Point defects in crystals that contain antimony and their maximum shift of a host atom, defect formation energy and outward shift of the neighbours

We calculated the maximum shift of a host atom, defect formation energy and outward shift of the neighbours of 13 point defects in crystals that contain antimony with PBEsol in VASP. The results are collected in the table below.

| crystal | crystal structure | defect | max. shift of a host atom (Å) | defect formation energy (eV) | mean outward shift of neighbours (Å) |
|---|---|---|---|---|---|
| InBi2SbTe6 | – | Bi vacancy (site 2 of 2), sheet, cell of 19 atoms | 1.658 | 2.074 | 0.0 |
| InPd2Sb | P4/mmm | Pd-on-In antisite, cell of 32 atoms | 0.172 | 0.130 | 0.1 |
| GaIn2SbAs2 | P3m1 | Sb-on-Ga antisite (next to 3 As and 1 Sb), cell of 36 atoms | 0.311 | 1.345 | 0.2 |
| Ag12Sn3Sb | Pmm2 | Sn-on-Ag antisite (site 5 of 8), cell of 32 atoms | 0.121 | 0.645 | 0.1 |
| Al2InSb3 | I-4m2 | In-on-Al antisite, cell of 30 atoms | 0.124 | 0.080 | 0.1 |
| Al3InSb4 | P-43m | In vacancy, cell of 31 atoms | 0.481 | 2.102 | -0.5 |
| Ga3InSb4 | P-4m2 | Ga-on-In antisite, cell of 32 atoms | 0.127 | -0.138 | -0.1 |
| BaSb2O6 | P-31m | O vacancy, cell of 26 atoms | 0.205 | 3.718 | -0.1 |
| Ga2InSb2P | Imm2 | Sb-on-Ga antisite (next to 2 P and 2 Sb), cell of 30 atoms | 0.442 | 1.107 | 0.2 |
| BiSbO4 | Cmmm | Bi vacancy, cell of 23 atoms | 0.288 | 5.394 | 0.0 |
| InAuSb2 | P3m1 | Sb-on-In antisite, cell of 36 atoms | 0.113 | -0.180 | 0.0 |
| GaIn4SbAs4 | R3m | Ga-on-In antisite (site 1 of 4), cell of 30 atoms | 0.153 | -0.103 | -0.1 |
| LiSbSe2 | R-3m | Sb vacancy, cell of 27 atoms | 0.149 | 1.853 | 0.1 |

- Of all crystals in the table, the Bi vacancy in InBi2SbTe6 has the largest maximum shift of a host atom and the Sb-on-In antisite in InAuSb2 the smallest.
- Crystals with a larger maximum shift of a host atom mostly have a higher defect formation energy as well. This is a tendency, not a strict rule.
- Compare the Bi vacancy in InBi2SbTe6 and the Bi vacancy in BiSbO4. The Bi vacancy in InBi2SbTe6 has the larger maximum shift of a host atom, 1.658 Å against 0.288 Å. Its defect formation energy, however, is lower: 2.074 eV against 5.394 eV.

The energies below describe neutral defects. Any atom added or removed is exchanged with the pure element.